# How crystals of space group Fm-3m compare in band gaps

For 15 crystals of space group Fm-3m, we calculated the band gaps with HSE06, using VASP, and gathered the results in the table. The structures themselves were not relaxed in these calculations. That step had been done earlier with r2SCAN. Unlike the other properties, the mean atomic mass needs no calculation beyond simple arithmetic, since it comes straight from the formula.

| crystal | band gap (eV) | mean atomic mass (u) |
|---|---|---|
| HfTaIr6 | 0.00 | 189.1 |
| Cs2SnI6 | 0.99 | 127.3 |
| La2MnAlSe6 | 0.00 | 83.4 |
| Tl2SnF6 | 5.65 | 71.3 |
| PbF3 | 3.17 | 66.0 |
| Ba2HfNbO6 | 0.00 | 64.2 |
| LaCl3 | 3.81 | 61.3 |
| Ba2AlOsO6 | 1.76 | 58.8 |
| K2PtCl6 | 3.16 | 54.0 |
| ScTaGe2O6 | 2.76 | 46.7 |
| K2SnCl6 | 3.78 | 45.5 |
| Ba2TiSiO6 | 3.69 | 44.7 |
| Na3TlF6 | 5.41 | 38.7 |
| Na3InF6 | 6.97 | 29.8 |
| Na3GaF6 | 7.85 | 25.3 |

The series Na3GaF6 7.85 eV, Na3InF6 6.97 eV, Na3TlF6 5.41 eV changes just one element, moving down a group, and the band gap decreases at every step. Crystals with a higher mean atomic mass tend to have a smaller band gap, though not in every case. The trend does not hold for Tl2SnF6 and ScTaGe2O6. With 71.3 u against 46.7 u, Tl2SnF6 is the one whose mean atomic mass is higher, but its band gap is larger (5.65 eV against 2.76 eV). Among the 3 crystals that contain sodium, the mean band gap is 6.74 eV. The remaining crystals average 2.40 eV.